Here I collect 8 point defects in crystals that contain nitrogen together with their distance to the site's neighbours, maximum gap near the Fermi level and change in volume per atom. All values come from my own PBEsol calculations in VASP.

```
crystal  crystal structure                                              defect  mean distance to neighbours (Å)  max. gap near the Fermi level (eV)  change in volume (%)
NaNO3                 R-3c                                            16.7% Cl                           2.5424                               1.769                26.923
Sc5InN6               Cmmm                           S-doped, cell of 24 atoms                           2.4414                               0.359                 4.315
Mg3MoN4             Pmn2_1                           S-doped, cell of 32 atoms                           2.3870                               2.478                 3.810
Al2GaN3             Cmc2_1                          Pb-doped, cell of 24 atoms                           2.2230                               1.679                 4.986
GaIn3N4              P-42m  8.33% Pb, +0.75% biaxial strain in the (001) plane                           2.2194                               0.396                 1.064
Si3N4                I-43d                          Ce-doped, cell of 28 atoms                           2.1738                               1.377                 6.242
ZnSiN2                R-3m                          Al-doped, cell of 28 atoms                           2.1144                               2.185                 0.391
AlN               wurtzite                                             5.56% C                           1.9561                               3.335                 0.970
```

If we sort the table by change in volume per atom, Al-doped ZnSiN2 comes at one end with 0.391 % and NaNO3 with 16.7% Cl at the other with 26.923 %. On the whole, crystals with a larger change in volume per atom also have a larger distance to the site's neighbours, though the rule is not strict. Compare Ce-doped Si3N4 and S-doped Mg3MoN4. The change in volume per atom is 6.242 % for Ce-doped Si3N4 and 3.810 % for S-doped Mg3MoN4, the distance to the site's neighbours 2.1738 Å and 2.3870 Å. Here the crystal with the larger change in volume per atom has the smaller distance to the site's neighbours, contrary to the trend.